For 9 films with (001) faces that contain oxygen, the table gives the band gap, mean nearest-neighbour distance and maximum atomic spin moment. These are calculated values, obtained with PBEsol in the unnamed code.

| crystal | crystal structure | film | band gap (eV) | mean nearest-neighbour distance (Å) | max. spin moment of an atom (μB) |
|---|---|---|---|---|---|
| Mg4VO5(001) | I4/m | 6.4 Å | 0.0 | 2.1026 | 2.3 |
| Ti3O5(001) | Cmcm | 5.0 Å | 0.8 | 1.8499 | 0.0 |
| SrVPbO4(001) | – | 13 Å, Pb at the surface | 0.0 | 2.1017 | 0.6 |
| NiWO4(001) | P2/c | 9.8 Å | 0.4 | 1.8471 | 1.5 |
| EuO(001) | rock salt | 9.9 Å | 0.0 | 2.3956 | 6.5 |
| GdNbO4(001) | I4_1/a | 8.3 Å | 3.0 | 1.9318 | 6.9 |
| BaSrVO4(001) | – | 13 Å, Ba at the surface | 0.0 | 2.1084 | 0.6 |
| NbNiO4(001) | P2/c | 7.5 Å | 0.3 | 1.8497 | 0.7 |
| Sr2CrO4(001) | I4/mmm | 6.3 Å | 0.0 | 2.1044 | 1.5 |

In this table, EuO(001) has the largest mean nearest-neighbour distance, at 2.3956 Å, and NiWO4(001) the smallest, at 1.8471 Å. The band gap and the mean nearest-neighbour distance tend to move in opposite directions, so a larger band gap usually comes with a smaller mean nearest-neighbour distance. The trend does not hold for GdNbO4(001) and NiWO4(001). With 3.0 eV against 0.4 eV, GdNbO4(001) has the larger band gap, and still its mean nearest-neighbour distance, at 1.9318 Å, is larger than that of NiWO4(001), at 1.8471 Å.